Crystals that contain caesium and their Young's modulus and volume per atom

Each row is one of 8 crystals that contain caesium, and the columns give its Young's modulus and volume per atom as calculated with PBEsol using VASP.

| crystal | structure | Young's modulus (GPa) | volume per atom (Å³) |
|---|---|---|---|
| Cs3RbIBrCl2 | P4/mmm | 15 | 45.5 |
| CsSnI2Br | Imma | 23 | 43.5 |
| Cs2PtI6 | Fm-3m | 15 | 39.9 |
| CsNa3Cl4 | Pm-3m | 25 | 29.4 |
| CsRbPtCl6 | F-43m | 18 | 28.2 |
| CsKY2Cd2N4 | I-42m | 45 | 23.1 |
| CsLiF2 | P4/mmm | 36 | 20.9 |
| CsMnH3 | cubic perovskite | 73 | 13.9 |

Averaged over the 3 crystals that contain iodine, the Young's modulus is 18 GPa. The remaining crystals average 39 GPa. Crystals with a larger volume per atom mostly have a lower Young's modulus. An exception is CsSnI2Br: its volume per atom is larger than that of Cs2PtI6 (43.5 Å³ against 39.9 Å³), yet its Young's modulus is higher (23 GPa against 15 GPa).